# Results for crystals that contain iridium: volume per atom, density of states near the Fermi level and c-axis Drude plasma energy

The following table gives calculated values for 12 crystals that contain iridium: the volume per atom, density of states near the Fermi level and c-axis Drude plasma energy, obtained with r2SCAN in the unnamed plane-wave code. The mean atomic mass in the table is fixed by the formula of each crystal, so no calculation is needed for it.

```
crystal,structure,volume per atom (Å³),DOS within 0.2 eV of the Fermi level (states/eV per atom),mean atomic mass (u),c-axis Drude plasma energy (eV)
AuIr,WC type,15.9,0.956,194.59,6.4
NiIr3,P4/mmm,13.3,1.001,158.84,7.3
RhIr,R-3m,14.0,1.103,147.56,9.7
IrRu,P-3m1,13.9,0.823,146.64,7.2
IrRu,P4/nmm,13.9,0.852,146.64,9.0
In3Ir2,P-3m1,19.4,0.570,145.78,4.2
Ir3Si2,P-3m1,14.1,0.191,126.57,6.0
NiIrGe,P4/nmm,13.2,0.890,107.85,3.9
Cu2AgIr,I-4m2,13.7,0.597,106.80,2.4
YIr2Si2,I4/mmm,16.4,0.309,105.90,5.5
TiAl2Ir,I-4m2,14.7,0.421,73.51,6.2
Al3NiCuIr,P4mm,12.7,0.206,65.90,3.2
```

Crystals with a higher mean atomic mass tend to have a higher c-axis Drude plasma energy as well, though not without exception. An exception can be seen in AuIr and IrRu (P4/nmm). With a mean atomic mass of 194.59 u against 146.64 u, AuIr has the higher mean atomic mass, and still its c-axis Drude plasma energy is lower: 6.4 eV against 9.0 eV for IrRu (P4/nmm). Compare Cu2AgIr and YIr2Si2. With a mean atomic mass of 106.80 u and 105.90 u, they are almost alike in this respect, yet the c-axis Drude plasma energy is 2.4 eV for Cu2AgIr and 5.5 eV for YIr2Si2. The highest c-axis Drude plasma energy belongs to RhIr, at 9.7 eV. The lowest c-axis Drude plasma energy belongs to Cu2AgIr, at 2.4 eV.